Collected here are 6 point defects in crystals that contain zinc together with their defect formation energy, maximum shift of a host atom, outward shift of the neighbours and gap between filled and empty levels, as calculated in VASP with r2SCAN.

| crystal | crystal structure | defect | defect formation energy (eV) | max. shift of a host atom (Å) | mean outward shift of neighbours (Å) | gap between filled and empty levels (eV) |
|---|---|---|---|---|---|---|
| KZn4As3 | P4/mmm | Zn-on-As antisite (8-fold site), cell of 32 atoms | 1.261 | 0.144 | -0.1 | 0.00 |
| RbZn4As3 | P4/mmm | Zn-on-As antisite (4-fold site), cell of 32 atoms | 2.464 | 0.151 | 0.0 | 0.00 |
| ZnCu2O4 | I4_1/a | Zn-on-Cu antisite, cell of 28 atoms | -0.263 | 0.102 | 0.1 | 0.32 |
| ZnHgSe2 | R3m | Zn vacancy, cell of 27 atoms | 3.065 | 0.252 | -0.1 | 0.00 |
| Zn3Te2Se | P3m1 | Te-on-Se antisite (site 2 of 2), cell of 36 atoms | 0.441 | 0.158 | 0.1 | 1.27 |
| Zn3SeS2 | C222_1 | Se-on-S antisite (site 2 of 2), cell of 24 atoms | 0.310 | 0.088 | 0.1 | 2.37 |

Crystals with a larger outward shift of the neighbours tend to have a larger gap between filled and empty levels as well. Among the crystals, 3 contain selenium. Their gap between filled and empty levels averages 1.21 eV, while that of the others averages 0.11 eV.

We treat the defects as neutral, and their energies are taken relative to the pure elements with which atoms are exchanged.